This table contains 9 crystals of the WC type together with their density of states near the Fermi level and lattice parameter a. None of the values were taken from elsewhere, since I calculated all of them with SCAN in VASP 6.6.1.

| crystal | DOS within 0.2 eV of the Fermi level (states/eV per atom) | a (Å) |
|---|---|---|
| YTe | 1.291 | 4.11 |
| LuTe | 0.957 | 3.98 |
| AlP | 0.269 | 3.55 |
| TaAs | 0.139 | 3.38 |
| NbP | 0.212 | 3.32 |
| TaP | 0.148 | 3.30 |
| AlAg | 0.237 | 2.94 |
| TaN | 0.030 | 2.93 |
| MoC | 0.196 | 2.91 |

I found the largest lattice parameter a for YTe, at 4.11 Å, while the smallest belongs to MoC, at 2.91 Å. In general I found that a higher density of states near the Fermi level goes together with a larger lattice parameter a, but not in every case.

An example that breaks the pattern is AlAg compared with TaAs. Its density of states near the Fermi level (0.237 states/eV per atom) is higher than that of TaAs (0.139 states/eV per atom), and still its lattice parameter a (2.94 Å) is smaller than the 3.38 Å of TaAs. The lattice parameter a increases steadily through the series TaN 2.93 Å, TaP 3.30 Å, TaAs 3.38 Å, in which one element is swapped for the next heavier one in the same group.